Calculated transverse speed of sound and volume per atom of crystals of two elements

Listed here are 6 crystals of two elements with their transverse speed of sound and volume per atom. The values come from calculations with PBEsol, run in the unnamed plane-wave code. Only the formula is needed for the mean atomic mass, which is therefore not a result of the calculations.

| crystal | transverse speed of sound (km/s) | volume per atom (Å³) | mean atomic mass (u) |
|---|---|---|---|
| SiGe7 (Pmn2_1) | 3.104 | 22.38 | 67.06 |
| Si5Ge3 (P-43m) | 4.045 | 20.94 | 44.79 |
| TiAl (NiAs type) | 3.420 | 16.30 | 37.42 |
| TiPd7 (Fm-3m) | 2.546 | 14.54 | 99.10 |
| CuMo (P4/mmm) | 2.536 | 13.34 | 79.75 |
| GeC7 (P-43m) | 8.341 | 7.08 | 19.59 |

In this set the transverse speed of sound is highest for GeC7 (8.341 km/s) and lowest for CuMo (2.536 km/s). In most cases, a crystal whose transverse speed of sound is higher has a lower mean atomic mass. Against the trend, Si5Ge3 combines a higher transverse speed of sound than TiAl (4.045 km/s versus 3.420 km/s) with a higher mean atomic mass (44.79 u versus 37.42 u). Among the 3 crystals that contain germanium, the transverse speed of sound averages 5.163 km/s. The remaining crystals average 2.834 km/s.